The table below lists the maximum shift of a host atom and maximum gap near the Fermi level of 12 point defects in crystals that contain sulfur, all calculated with r2SCAN in VASP 6.6.1.

| crystal | crystal structure | defect | max. shift of a host atom (Å) | max. gap near the Fermi level (eV) |
|---|---|---|---|---|
| Sn4Se3S5 | R3m | Se-on-S antisite (site 1 of 3), cell of 24 atoms | 0.0 | 0.91 |
| ReSeS | F-43m | S-on-Se antisite, cell of 24 atoms | 0.0 | 0.60 |
| MgCdSeS | P3m1 | Mg-on-Cd antisite, cell of 36 atoms | 0.1 | 2.09 |
| ScBiSO2 | P-6m2 | O vacancy (4-fold site), cell of 29 atoms | 0.1 | 1.01 |
| TaCu3S4 | P-43m | F interstitial, cell of 33 atoms | 0.1 | 2.05 |
| CdS | P6_3mc | Cd vacancy (site 1 of 2), cell of 31 atoms | 0.1 | 1.40 |
| Y2ZnS4 | spinel | Y-on-Zn antisite, cell of 28 atoms | 0.2 | 1.62 |
| ZnCd3S4 | Cm | Zn-on-Cd antisite (site 1 of 3), cell of 32 atoms | 0.2 | 1.75 |
| Mg3Zn3SeS5 | P3m1 | S vacancy (site 3 of 5), cell of 35 atoms | 0.3 | 2.05 |
| Be3CdSeS3 | P3m1 | Be interstitial, cell of 33 atoms | 0.3 | 1.36 |
| GeSnSeS | R3m | Se interstitial, cell of 29 atoms | 1.0 | 0.31 |
| Zn2Hg2SeS3 | P3m1 | S vacancy (next to 1 Hg and 3 Zn), cell of 31 atoms | 1.7 | 0.51 |

Of all the entries, the Mg-on-Cd antisite in MgCdSeS reaches the largest maximum gap near the Fermi level (2.09 eV), while the Se interstitial in GeSnSeS has the smallest maximum gap near the Fermi level (0.31 eV). In this table, the maximum shift of a host atom shows no clear dependence on the maximum gap near the Fermi level.